Point defects in crystals that contain boron: gap between filled and empty levels and maximum shift of a host atom

For 9 point defects in crystals that contain boron, the gap between filled and empty levels and maximum shift of a host atom were calculated in VASP at the PBEsol level and are listed in the table.

| crystal | crystal structure | defect | gap between filled and empty levels (eV) | max. shift of a host atom (Å) |
|---|---|---|---|---|
| NaMgBO3 | C2/c | O vacancy (5-fold site), cell of 35 atoms | 2.729 | 0.18 |
| AlGa2BN4 | Pm | Al-on-Ga antisite (site 2 of 2), cell of 32 atoms | 2.590 | 0.05 |
| In2BSbAs2 | Imm2 | Sb-on-B antisite, cell of 30 atoms | 0.158 | 0.75 |
| B6PN5 | R3 | B-on-P antisite, cell of 48 atoms | 0.150 | 0.11 |
| Al4B2Sb3As3 | P3m1 | Cu interstitial, cell of 37 atoms | 0.000 | 0.84 |
| B5As2P3 | R3m | Li interstitial, cell of 41 atoms | 0.000 | 0.05 |
| BP | wurtzite | B-on-P antisite, cell of 48 atoms | 0.000 | 0.14 |
| GaB3SbAs3 | Pmm2 | B vacancy (site 2 of 3), cell of 31 atoms | 0.000 | 0.18 |
| B4C | R-3m | B vacancy (next to 5 B and 1 C), cell of 29 atoms | 0.000 | 0.18 |

Averaged over the 3 crystals that contain antimony, the maximum shift of a host atom is 0.59 Å. For the rest it is 0.12 Å. The gap between filled and empty levels varies without a clear pattern when the crystals are ordered by maximum shift of a host atom.